Lattice parameter c, volume per atom, band gap and formation energy computed for crystals of space group Cm that contain arsenic

For 7 crystals of space group Cm that contain arsenic we compute the lattice parameter c, volume per atom, band gap and formation energy with LAK, using VASP, and collect the results in the table below.

```
crystal        c (Å)  volume per atom (Å³)  band gap (eV)  formation energy (eV/atom)
Al4As3P       6.9291                22.820           2.36                      -0.614
In4As3P       7.5143                29.138           0.50                      -0.446
In4SbAs2P     7.6705                30.948           0.00                      -0.383
In2SbAs       7.9017                33.732           0.00                      -0.360
AlGa4Sb4As   10.6832                29.296           0.46                      -0.304
Al3Ga2Sb4As  10.6681                29.259           0.94                      -0.298
Al4GaSb4As   10.6733                29.286           1.15                      -0.289
```

AlGa4Sb4As shows the largest lattice parameter c in the table (10.6832 Å), while Al4As3P shows the smallest (6.9291 Å). The formation energy and the lattice parameter c largely move together: where the formation energy is higher, the lattice parameter c is usually larger too. One exception concerns Al3Ga2Sb4As and AlGa4Sb4As: Al3Ga2Sb4As has the higher formation energy, -0.298 eV/atom compared with -0.304 eV/atom, but its lattice parameter c, 10.6681 Å, is smaller than the 10.6832 Å of AlGa4Sb4As. The mean lattice parameter c is 10.6749 Å among the 3 crystals that contain gallium and 7.5039 Å among the others.